Calculated bulk modulus and volume per atom of crystals of three elements

The table below gives the calculated bulk modulus and volume per atom of 10 crystals of three elements, obtained with PET-OMAD-S in UPET. The mean atomic mass follows from the formula alone and needs no calculation.

| crystal | bulk modulus (GPa) | volume per atom (Å³) | mean atomic mass (u) |
|---|---|---|---|
| NbMoB4 (P6/mmm) | 267 | 8.84 | 39 |
| Ti2TaAl5 (Pmm2) | 116 | 15.72 | 51 |
| La3C2I (P-3m1) | 72 | 24.32 | 95 |
| Zn3CdS4 (P-43m) | 71 | 20.51 | 55 |
| GaBSb2 (P3m1) | 68 | 22.71 | 81 |
| Pb2TeSe (P4/mmm) | 44 | 31.12 | 155 |
| ZnCd2Te3 (Pm) | 42 | 32.04 | 112 |
| Cd3HgTe4 (P-4m2) | 40 | 34.36 | 131 |
| Sr5Ge3H (I4/mcm) | 32 | 27.83 | 73 |
| Na8SeS3 (Pm-3m) | 29 | 23.70 | 30 |

- NbMoB4 has the highest bulk modulus in the table (267 GPa), and Na8SeS3 the lowest bulk modulus (29 GPa).
- In most cases a crystal with a larger volume per atom has a lower bulk modulus.
- Compare Pb2TeSe and Na8SeS3: 31.12 Å³ against 23.70 Å³ for the volume per atom, but 44 GPa against 29 GPa for the bulk modulus, so the bulk modulus of Pb2TeSe is higher despite its larger volume per atom.
- La3C2I and GaBSb2 are a further exception: La3C2I has the larger volume per atom (24.32 Å³ against 22.71 Å³), yet its bulk modulus is higher (72 GPa against 68 GPa).